# Crystals of four elements: mean nearest-neighbour distance, bulk modulus and shear modulus

The table holds 20 crystals of four elements. It lists their mean nearest-neighbour distance, bulk modulus and shear modulus. SIESTA was used to compute these with optB88-vdW.

```
crystal     structure  mean nearest-neighbour distance (Å)  bulk modulus (GPa)  shear modulus (GPa)
Mg4SiSnO8       F-43m                                 1.90                 149                   80
Mg4SiPbO8       F-43m                                 1.92                 134                   67
Li5AgSO2       P4/mmm                                 2.05                  51                   20
NbAlPb2O6       Fm-3m                                 2.12                 172                   91
K2SrSb2O7      I4/mmm                                 2.17                  88                   52
Sc2AlInN4        Cmmm                                 2.19                 189                  134
Ba2TiPbO6       Fm-3m                                 2.20                 131                   83
InBSbP            R3m                                 2.23                  68                   43
YScAlN3          P3m1                                 2.23                 191                  118
Ba2ZrPbO6       Fm-3m                                 2.29                 133                   79
Li2PbAsN       P4/mmm                                 2.34                  58                   26
ZnBeTeSe         P3m1                                 2.36                  57                   31
Ga3InSe2S2       P3m1                                 2.50                  31                   17
Ca2H2BrCl        P4mm                                 2.52                  39                   25
GaInSbP           R3m                                 2.53                  51                   29
CaCdPF         P4/nmm                                 2.56                  63                   29
Cd3HgSeS3        P3m1                                 2.59                  56                   14
Cd2SnPbP4         I-4                                 2.60                  51                   24
Rb2ZnNiCl6      P-3m1                                 2.64                  23                    8
LiMgAgSn        F-43m                                 2.93                  54                   13
```

The bulk modulus mostly grows with the shear modulus. A few crystals may break this pattern. Compare Ca2H2BrCl with Cd3HgSeS3. The shear modulus is higher for Ca2H2BrCl, at 25 GPa against 14 GPa. The bulk modulus of Ca2H2BrCl, 39 GPa, is nevertheless lower than that of Cd3HgSeS3, 56 GPa. Li5AgSO2 and LiMgAgSn likewise go against the tendency. The shear modulus of Li5AgSO2 (20 GPa) is higher than that of LiMgAgSn (13 GPa). Even so, the bulk modulus of Li5AgSO2 (51 GPa) is lower than that of LiMgAgSn (54 GPa). The bulk modulus ranges from 23 GPa to 191 GPa. The low end is Rb2ZnNiCl6. The high end is YScAlN3. The mean bulk modulus is 184 GPa for the 3 crystals that contain aluminium. It is 73 GPa for the others.